Computed maximum zone-centre phonon frequency without LO shift, formation energy and effective electron mass of crystals of space group Pnma

Each row holds one of 6 crystals of space group Pnma. The columns give the maximum zone-centre phonon frequency without LO shift, formation energy and effective electron mass, calculated with r2SCAN in the unnamed plane-wave code.

| crystal | max. phonon at Γ, no LO shift (cm⁻¹) | formation energy (eV/atom) | electron mass (mₑ) |
|---|---|---|---|
| Ag2HIO | 3746.1 | -0.475 | 0.3 |
| Li3PO4 | 1149.8 | -2.587 | 0.6 |
| ScTa3O9 | 920.5 | -3.204 | 1.1 |
| ZrO2 | 691.3 | -3.658 | 1.2 |
| LaScSe3 | 266.8 | -2.186 | 0.9 |
| CsBaBr3 | 146.3 | -2.449 | 0.4 |

In most cases, the crystal with the larger effective electron mass has the lower formation energy. Some pairs break this pattern. LaScSe3 and Li3PO4 form an exception. The effective electron mass of LaScSe3 is 0.9 mₑ, against 0.6 mₑ for Li3PO4. The formation energy of LaScSe3 is -2.186 eV/atom, which is higher than the -2.587 eV/atom of Li3PO4.